This table holds calculated volume per atom and formation energy for 9 crystals of space group Cmmm. The calculations were done in VASP at the PBE level. One column, the mean atomic mass, comes from the formula rather than from the calculations.

| crystal | volume per atom (Å³) | formation energy (eV/atom) | mean atomic mass (u) |
|---|---|---|---|
| TaV4RuO12 | 10.4 | −2.27 | 37.7 |
| Ta5MoC6 | 11.1 | −0.52 | 89.4 |
| Ta5NbC6 | 11.2 | −0.65 | 89.1 |
| TiNbW2O8 | 11.4 | −2.34 | 53.0 |
| Sc5Cr2B2C5 | 12.2 | −0.33 | 29.3 |
| Ni3PdSi8 | 14.2 | −0.30 | 42.3 |
| Ag3Pd | 17.1 | −0.05 | 107.5 |
| TiCr6Sn6 | 17.9 | 0.17 | 82.5 |
| Nd2In16Ni4Pt3 | 21.8 | −0.34 | 117.8 |

On the whole, a higher formation energy goes together with a larger volume per atom in this table. The tendency does not hold for Ta5MoC6 and TiNbW2O8. With −0.52 eV/atom against −2.34 eV/atom, Ta5MoC6 has the higher formation energy, but with 11.1 Å³ against 11.4 Å³, its volume per atom is smaller. If we separate the 3 crystals that contain tantalum from the rest, their mean volume per atom is 10.9 Å³, against 15.8 Å³ for the rest. The largest volume per atom in the table belongs to Nd2In16Ni4Pt3, at 21.8 Å³. The smallest belongs to TaV4RuO12, at 10.4 Å³. Densities calculated with PBE are usually slightly too low, because the volumes come out slightly larger than measured.